Transverse speed of sound, Poisson's ratio and longitudinal speed of sound for crystals of space group P-4m2

Listed are 10 crystals of space group P-4m2 with their transverse speed of sound, Poisson's ratio and longitudinal speed of sound, all computed at the PBEsol level in the unnamed plane-wave code.

\begin{tabular}{lrrr}
\hline
crystal & transverse speed of sound (km/s) & Poisson's ratio & longitudinal speed of sound (km/s) \\
\hline
Ba2CdSe2F2 & 2.084 & 0.2859 & 3.806 \\
Sr2CdSe2F2 & 2.299 & 0.2814 & 4.168 \\
GaInAs2 & 2.434 & 0.2749 & 4.369 \\
Ca2CdSe2F2 & 2.486 & 0.2925 & 4.590 \\
VWC2 & 2.532 & 0.3896 & 5.955 \\
Al3CuAs2Se2 & 2.804 & 0.3005 & 5.251 \\
TaIr2Mo5 & 2.922 & 0.3205 & 5.686 \\
TiIr2Mo5 & 3.076 & 0.3173 & 5.946 \\
ZnGeP2 & 3.466 & 0.2481 & 5.988 \\
NbV5Ni2 & 3.588 & 0.3024 & 6.741 \\
\hline
\end{tabular}

- A higher longitudinal speed of sound tends to go with a higher transverse speed of sound.
- VWC2 and TaIr2Mo5 run against the tendency. VWC2 has the higher longitudinal speed of sound, 5.955 km/s against 5.686 km/s, yet the lower transverse speed of sound, 2.532 km/s against 2.922 km/s.
- The longitudinal speed of sound is highest for NbV5Ni2 and lowest for Ba2CdSe2F2, at 6.741 km/s and 3.806 km/s.